Calculations with r2SCANh in VASP 6.6.1 have now been completed for 7 point defects in crystals that contain nitrogen, and the table presents the resulting maximum gap near the Fermi level and maximum atomic spin moment. Prior to these calculations, the crystal structures had been relaxed with PBEsol.

| crystal | crystal structure | defect | max. gap near the Fermi level (eV) | max. spin moment of an atom (μB) |
|---|---|---|---|---|
| AlN | wurtzite | 6.25% Pb, +1% biaxial strain in the (0001) plane | 2.3 | 0.19 |
| B2PN | Cm | P vacancy (site 2 of 3), cell of 35 atoms | 1.2 | 0.33 |
| NaLi3H8N4 | I-4 | Li vacancy (6-fold site), cell of 31 atoms | 1.8 | 0.37 |
| Al3InN4 | P-43m | In vacancy, cell of 31 atoms | 1.4 | 0.49 |
| Si3N4 | I-43d | 16.7% In | 3.8 | 0.13 |
| AlB2N3 | P3m1 | 25% Si | 2.6 | 0.14 |
| Ge3N4 | Fd-3m | 16.7% In | 2.0 | 0.16 |

The largest maximum gap near the Fermi level in the table belongs to Si3N4 with 16.7% In (3.8 eV), the smallest to the P vacancy in B2PN (1.2 eV). The table shows a tendency for the maximum gap near the Fermi level to decrease as the maximum atomic spin moment increases, though not without exceptions. AlN with 6.25% Pb and Ge3N4 with 16.7% In form an exception: the larger maximum atomic spin moment belongs to AlN with 6.25% Pb (0.19 μB, compared with 0.16 μB), whereas its maximum gap near the Fermi level (2.3 eV) is larger than that of Ge3N4 with 16.7% In (2.0 eV).